Listed below are 12 crystals that contain bismuth with their elastic constant C44 and elastic constant C13, as calculated with PBEsol in VASP 6.6.1.

```
crystal      structure  C44 (GPa)  C13 (GPa)
BiVO4           I4_1/a       47.0     100.75
PdBi2           I4/mmm       16.8      49.32
Y2CoAgBi2          R3m       46.8      53.16
NaLi5Bi2          P3m1       12.5       5.71
CaPb2Bi2         P-3m1        1.6      29.20
InTlBi2         P4/mmm       13.7      44.95
ScAlBi2O6          R-3       66.5      54.18
LiBiO3             R-3        7.1      19.14
Li2NbBiO6           R3       16.9      19.18
BiVO4           P4/nbm       54.9     112.44
MgBi2O6        P-42_1m       46.7      88.93
Ba2Ca2BiSbS       I4mm       15.4      11.97
```

Crystals with a higher elastic constant C13 tended to have a higher elastic constant C44 as well. Not every crystal followed this tendency. CaPb2Bi2, with an elastic constant C13 of 29.20 GPa, had a higher elastic constant C13 than Ba2Ca2BiSbS (11.97 GPa), yet its elastic constant C44 of 1.6 GPa was lower than the 15.4 GPa of Ba2Ca2BiSbS. Divided into the 3 crystals that contain lithium and the remaining ones, the table gave mean values of elastic constant C13 of 14.68 GPa and 60.54 GPa.